Volume per atom, formation energy and density for a set of crystals that contain sulfur

For 11 crystals that contain sulfur, the table gives the volume per atom, formation energy and density as obtained from PBE+D3(BJ) calculations carried out with VASP 6.6.1.

| crystal | volume per atom (Å³) | formation energy (eV/atom) | density (g/cm³) |
|---|---|---|---|
| Bi3Sb3Te6SeS2 (Cm) | 30.0 | -0.2581 | 7.012 |
| NbW3Te4Se3S (Pm) | 22.0 | -0.4017 | 8.959 |
| Sn3Se4S2 (C2/m) | 24.6 | -0.4190 | 5.519 |
| SnSeS (Cm) | 24.1 | -0.4562 | 5.267 |
| ReMoSeS3 (Pmm2) | 17.6 | -0.6267 | 7.191 |
| TiSn2Se3S3 (P3m1) | 22.6 | -0.6784 | 5.037 |
| TiReSe2S2 (Pm) | 18.9 | -0.7183 | 6.680 |
| TiVSe2S2 (P3m1) | 18.8 | -0.9747 | 4.714 |
| Nb2SeS3 (P-6m2) | 19.3 | -1.0772 | 5.183 |
| Zr2VSe4S2 (C2/m) | 21.6 | -1.1565 | 5.239 |
| TaS2 (R3m) | 18.5 | -1.1678 | 7.351 |

Of the crystals listed, Bi3Sb3Te6SeS2 has the largest volume per atom, 30.0 Å³, and ReMoSeS3 the smallest, 17.6 Å³. The volume per atom and the formation energy go roughly hand in hand: a larger volume per atom usually comes with a higher formation energy. Zr2VSe4S2 and ReMoSeS3 show that the rule can fail. The volume per atom is larger for Zr2VSe4S2 (21.6 Å³) than for ReMoSeS3 (17.6 Å³), whereas the formation energy is lower for Zr2VSe4S2 (-1.1565 eV/atom) than for ReMoSeS3 (-0.6267 eV/atom). With 22.0 Å³ and 21.6 Å³, NbW3Te4Se3S and Zr2VSe4S2 are close in volume per atom, yet their formation energy is -0.4017 eV/atom and -1.1565 eV/atom respectively.